Values of maximum shift of a host atom, defect formation energy and outward shift of the neighbours for 19 point defects in crystals that contain platinum are given below. They were computed with the unnamed plane-wave code using PBEsol.

| crystal | crystal structure | defect | max. shift of a host atom (Å) | defect formation energy (eV) | mean outward shift of neighbours (Å) |
|---|---|---|---|---|---|
| Ba4Ti2PtO10 | Cmce | Ti vacancy, cell of 33 atoms | 0.5 | 12.8 | 0.17 |
| BaPtSi3 | I4mm | Si vacancy (5-fold site), cell of 24 atoms | 0.3 | 1.6 | 0.32 |
| YPt2Si2 | P4/nmm | Pt-on-Y antisite, cell of 30 atoms | 0.3 | 4.1 | −0.01 |
| Pt2Si | P31m | Pt-on-Si antisite (site 2 of 2), cell of 27 atoms | 0.3 | 4.9 | 0.11 |
| YGa3Pt | I-4m2 | Pt-on-Ga antisite (5-fold site), cell of 25 atoms | 0.3 | −0.3 | 0.02 |
| LiZn3CdPt3 | P-4m2 | Zn vacancy (next to 4 Cd, 4 Pt and 4 Zn), cell of 31 atoms | 0.3 | 0.7 | −0.06 |
| Pt4Si3Ge | Pm | Pt vacancy (site 1 of 4), cell of 31 atoms | 0.2 | 1.8 | −0.10 |
| CoNiPt2Si4 | Pm | Co-on-Pt antisite (next to 2 Co, 2 Pt and 6 Si), cell of 32 atoms | 0.2 | 0.4 | −0.07 |
| Co2PdPtSi4 | Pm | Si-on-Pd antisite, cell of 32 atoms | 0.1 | 2.1 | 0.00 |
| PdPtW | Imm2 | Pd vacancy, −1.2% biaxial strain in the (001) plane, cell of 26 atoms | 0.1 | 2.3 | −0.03 |
| PdPt | P4/mmm | Pd vacancy, cell of 31 atoms | 0.1 | 1.1 | −0.06 |
| Ni2Pt | Immm | Pt-on-Ni antisite, cell of 27 atoms | 0.1 | 0.1 | 0.03 |
| FeNi4Pd2Pt | Pmm2 | Ni vacancy (site 4 of 4), −0.5% biaxial strain in the (010) plane, cell of 31 atoms | 0.1 | 1.6 | −0.02 |
| Fe7Pt | Im-3m | Fe vacancy (next to 8 Fe), cell of 31 atoms | 0.1 | 2.2 | −0.07 |
| MnPt8 | I4/mmm | Mn-on-Pt antisite (next to 1 Mn and 11 Pt), cell of 27 atoms | 0.1 | 0.6 | −0.03 |
| Al4NiPt3 | R3 | Al vacancy (next to 6 Al, 2 Ni and 5 Pt), −0.5% biaxial strain in the (0001) plane, cell of 31 atoms | 0.1 | 3.2 | −0.02 |
| PtS | P4_2/mmc | S-on-Pt antisite, −0.75% biaxial strain in the (001) plane, cell of 32 atoms | 0.1 | 0.4 | 0.03 |
| Zr2PtIr3Si4 | P-4m2 | Pt-on-Ir antisite (5-fold site), cell of 30 atoms | 0.0 | −0.2 | 0.02 |
| Mn2Ni3Pt3 | P4mm | Ni-on-Mn antisite (next to 8 Ni and 4 Pt), cell of 32 atoms | 0.0 | 0.9 | −0.02 |

Of all entries, the Si vacancy in BaPtSi3 has the largest outward shift of the neighbours, at 0.32 Å, and the Pt vacancy in Pt4Si3Ge the smallest, at −0.10 Å. In this table, outward shift of the neighbours does not follow maximum shift of a host atom in any clear way.